# Calculated minimum direct gaps for crystals that contain sulfur

What follows is a table of minimum direct gaps for 14 crystals that contain sulfur, computed with LDA in Quantum ESPRESSO. Before these calculations, the structures were relaxed with r2SCAN, which is a different method from the one used for the values here. The mean atomic mass is not a result of the calculations. It follows directly from the formula.

| crystal | structure | minimum direct gap (eV) | mean atomic mass (u) |
|---|---|---|---|
| K2S | antifluorite | 2.308 | 36.8 |
| KS | P-62m | 1.639 | 35.6 |
| Zn2SeS | I-42d | 1.419 | 60.4 |
| CaS2 | I4/mmm | 1.369 | 34.7 |
| AlGaAg2S4 | I-4 | 1.305 | 55.1 |
| LaNbS4 | I4_1/a | 1.221 | 60.0 |
| AlGaCu2S4 | I-4 | 1.151 | 44.0 |
| Zn2Cd2Se3S | Pm | 0.641 | 78.1 |
| Cd5SeS4 | Imm2 | 0.584 | 76.9 |
| TlAu3S2 | C2/m | 0.552 | 143.2 |
| Zn3Cd5Se4S4 | Cm | 0.488 | 75.1 |
| Ge2Sb2S5 | Cm | 0.453 | 61.0 |
| Pb3Se2S | P-3m1 | 0.281 | 135.3 |
| AlGaAu2S4 | I-4 | 0.258 | 77.4 |

There is a tendency for a larger minimum direct gap to go with a lower mean atomic mass. It is a tendency, not a strict rule. Compare Zn2Cd2Se3S with Ge2Sb2S5: the minimum direct gap is 0.641 eV for Zn2Cd2Se3S and 0.453 eV for Ge2Sb2S5, so Zn2Cd2Se3S has the larger minimum direct gap. Even so, its mean atomic mass of 78.1 u is higher than the 61.0 u of Ge2Sb2S5. Take AlGaCu2S4 1.151 eV, AlGaAg2S4 1.305 eV, AlGaAu2S4 0.258 eV. Only one element is replaced each time, by the next one down the same group, yet the minimum direct gap goes up at some steps and down at others.